Point defects in crystals that contain rhodium, distance to the site's neighbours, substitution energy, change in volume per atom and density of states near the Fermi level

The table below lists distance to the site's neighbours, substitution energy, change in volume per atom and density of states near the Fermi level for 9 point defects in crystals that contain rhodium, all calculated with r2SCAN+rVV10 in the unnamed plane-wave code.

```
crystal,crystal structure,defect,mean distance to neighbours (Å),substitution energy (eV),change in volume (%),DOS within 0.4 eV of the Fermi level (states/eV per atom)
CaRh2,cubic Laves,"Pt-doped, cell of 24 atoms",2.6693,-1.1,0.3,0.847
RhMo,R-3m,"Pt-doped, −1% biaxial strain in the (0001) plane, cell of 32 atoms",2.7367,-0.3,0.2,0.900
CrRh3,Cu3Au type,"Fe-doped, cell of 32 atoms",2.6718,0.3,-0.3,0.971
Al4Ni3Rh,P4/mmm,"Co-doped, cell of 32 atoms",2.4558,0.4,-0.2,0.472
Cr3Rh,Pm-3n,"Cu-doped, cell of 32 atoms",2.4973,0.5,-0.8,1.275
ThRh2Si2,I4/mmm,"Ga-doped, cell of 25 atoms",2.4959,0.6,0.7,0.497
Rh,fcc,"Pb-doped, cell of 27 atoms",2.7437,0.9,2.2,1.380
TaAl5Rh4,P4/mmm,"Zn-doped, cell of 40 atoms",2.5800,1.0,-0.1,0.269
Al4RhRu3,Im-3m,"Cu-doped, cell of 32 atoms",2.6067,1.3,-0.2,0.595
```

Of all crystals in the table, Pb-doped Rh has the largest distance to the site's neighbours (2.7437 Å) and Co-doped Al4Ni3Rh the smallest distance to the site's neighbours (2.4558 Å). In most cases the crystal with the higher density of states near the Fermi level also has the larger distance to the site's neighbours. Cu-doped Cr3Rh and Pt-doped CaRh2 don't fit this. The density of states near the Fermi level of Cu-doped Cr3Rh is higher (1.275 states/eV per atom vs. 0.847 states/eV per atom), but its distance to the site's neighbours of 2.4973 Å is smaller than the 2.6693 Å of Pt-doped CaRh2. For the record: neutral defects only, and the energies assume atoms are exchanged with the pure elements.